Results for films with (111) faces: band gap and surface energy

The band gap and surface energy of 12 films with (111) faces follow, all computed in GPAW with r2SCAN.

\begin{tabular}{lrrrr}
\hline
crystal & crystal structure & film & band gap (eV) & surface energy (J/m²) \\
\hline
Zr(111) & fcc & 7.7 Å & 0.0 & 1.65 \\
Cu3Au(111) & Cu3Au type & 8.6 Å & 0.0 & 1.25 \\
TiAl3(111) & Cu3Au type & 11.4 Å & 0.0 & 1.07 \\
Al(111) & fcc & 13.8 Å & 0.0 & 0.94 \\
CuAu3(111) & Cu3Au type & 4.6 Å & 0.0 & 0.88 \\
Au(111) & fcc & 14.2 Å & 0.0 & 0.86 \\
Ge(111) & Pm-3m & 7.7 Å & 0.0 & 0.68 \\
Ag2O(111) & Pn-3m & 11.1 Å & 0.6 & 0.65 \\
Ca2Si(111) & antifluorite & 12.4 Å & 0.9 & 0.55 \\
CaF2(111) & fluorite & 18.8 Å & 7.6 & 0.47 \\
CaCl2(111) & fluorite & 3.8 Å & 5.7 & 0.21 \\
Cs2SnCl6(111) & Fm-3m & 18.6 Å & 3.3 & 0.08 \\
\hline
\end{tabular}

Of all entries, Cs2SnCl6(111) shows the lowest surface energy, 0.08 J/m², and Zr(111) the highest surface energy, 1.65 J/m². Across the table, surface energies and band gaps mostly move in opposite directions. Compare CaF2(111) with Cs2SnCl6(111): the surface energy of CaF2(111) is higher at 0.47 J/m² (against 0.08 J/m²), but its band gap of 7.6 eV is larger than the 3.3 eV of Cs2SnCl6(111).